For 15 crystals that contain manganese, the table gives the mean nearest-neighbour distance and maximum atomic spin moment that PBE calculations in GPAW yield.

| crystal | mean nearest-neighbour distance (Å) | max. spin moment of an atom (μB) |
|---|---|---|
| Ba3CaMn4O12 (P-3m1) | 2.108 | 2.68 |
| VMnP (P4/nmm) | 2.369 | 1.51 |
| Mn3ZnN (Pm-3m) | 2.052 | 1.38 |
| CaMn3Te4 (P-3m1) | 2.907 | 3.93 |
| MnAu4O4 (I-42m) | 1.982 | 0.63 |
| Mn4H5 (P-42m) | 1.773 | 2.91 |
| MnCdNiAg (P4mm) | 2.723 | 3.72 |
| MnHg (CsCl type) | 2.861 | 3.70 |
| MnCrSb2 (P-3m1) | 2.728 | 2.97 |
| Mn5CdTe6 (C2/m) | 2.826 | 3.75 |
| Mn2Co2N (Cmmm) | 1.914 | 2.50 |
| Mn2GaSi (Pmn2_1) | 2.422 | 2.25 |
| MnS (NiAs type) | 2.526 | 3.82 |
| MnPtP (P-62m) | 2.377 | 3.14 |
| Rb2MnTe2 (Ibam) | 3.152 | 4.12 |

In most cases, a crystal with a larger maximum atomic spin moment also shows a larger mean nearest-neighbour distance. Compare Mn4H5 with VMnP: the maximum atomic spin moment is 2.91 μB for Mn4H5 and 1.51 μB for VMnP, while the mean nearest-neighbour distance is 1.773 Å and 2.369 Å. So the crystal with the larger maximum atomic spin moment here has the smaller mean nearest-neighbour distance. MnS and MnHg also break the tendency: MnS has the larger maximum atomic spin moment, 3.82 μB against 3.70 μB, but its mean nearest-neighbour distance of 2.526 Å is smaller than the 2.861 Å of MnHg. The smallest mean nearest-neighbour distance belongs to Mn4H5 (1.773 Å), the largest mean nearest-neighbour distance to Rb2MnTe2 (3.152 Å).